For 6 crystals that contain ruthenium I ran rev-vdW-DF2 calculations in CP2K 2026.2. The table shows the resulting Fermi velocity and density of states near the Fermi level. I took the crystal structures from an earlier relaxation with r2SCAN and did not relax them again. The mean atomic mass isn't a calculated result. It follows directly from the formula.

```
crystal  structure  mean atomic mass (u)  mean Fermi velocity (×10⁵ m/s)  DOS within 0.2 eV of the Fermi level (states/eV per atom)
IrRuWMo       Pmmm                   143                             6.1                                                        0.8
NbPtRu2     P4/mmm                   123                             4.6                                                        0.8
IrRu3         Pmm2                   124                             5.9                                                        0.8
TaRu          R-3m                   141                             4.9                                                        1.1
GaRu3       I4/mmm                    93                             3.5                                                        1.2
TaRu     CsCl type                   141                             3.4                                                        1.5
```

The Fermi velocity and the density of states near the Fermi level run against each other fairly well: a higher Fermi velocity mostly means a lower density of states near the Fermi level, with some exceptions. I'd point to TaRu (R-3m) and NbPtRu2 as one exception. The Fermi velocity is 4.9 ×10⁵ m/s for TaRu (R-3m) and 4.6 ×10⁵ m/s for NbPtRu2, while the density of states near the Fermi level is 1.1 states/eV per atom for TaRu (R-3m) and 0.8 states/eV per atom for NbPtRu2, so the density of states near the Fermi level of TaRu (R-3m) is higher despite its higher Fermi velocity. IrRuWMo has the highest Fermi velocity in the table at 6.1 ×10⁵ m/s, and TaRu (CsCl type) has the lowest Fermi velocity at 3.4 ×10⁵ m/s.